For 7 crystals of space group P-4m2, the table reports degree of spin polarisation near the Fermi level, mean nearest-neighbour distance and net spin moment per atom as obtained from calculations with PBE. These calculations were carried out in GPAW.

```json
[
  {"crystal": "Li2HfCoP2", "degree of spin polarisation (%)": 68.99, "mean nearest-neighbour distance (Å)": 2.5366, "net moment per atom (μB)": 0.163},
  {"crystal": "Li2CrCoP2", "degree of spin polarisation (%)": 20.17, "mean nearest-neighbour distance (Å)": 2.3930, "net moment per atom (μB)": 0.280},
  {"crystal": "Li2CrTe2", "degree of spin polarisation (%)": 100.00, "mean nearest-neighbour distance (Å)": 2.7599, "net moment per atom (μB)": 0.800},
  {"crystal": "ZnCuO2", "degree of spin polarisation (%)": 46.92, "mean nearest-neighbour distance (Å)": 1.9862, "net moment per atom (μB)": 0.217},
  {"crystal": "MnFeCo2Ni4", "degree of spin polarisation (%)": 25.02, "mean nearest-neighbour distance (Å)": 2.4979, "net moment per atom (μB)": 1.441},
  {"crystal": "RbScFeN2", "degree of spin polarisation (%)": 49.79, "mean nearest-neighbour distance (Å)": 2.2879, "net moment per atom (μB)": 0.440},
  {"crystal": "Li2VTe2", "degree of spin polarisation (%)": 99.99, "mean nearest-neighbour distance (Å)": 2.7640, "net moment per atom (μB)": 0.600}
]
```

At 2.7640 Å, the mean nearest-neighbour distance of Li2VTe2 is the largest in the set. At 1.9862 Å, that of ZnCuO2 is the smallest. Crystals with a larger mean nearest-neighbour distance tend to have a higher degree of spin polarisation near the Fermi level. Li2CrCoP2 runs against this tendency when compared with ZnCuO2. Its mean nearest-neighbour distance is larger, with 2.3930 Å as opposed to 1.9862 Å. Its degree of spin polarisation near the Fermi level, however, is lower, with 20.17 % as opposed to 46.92 %.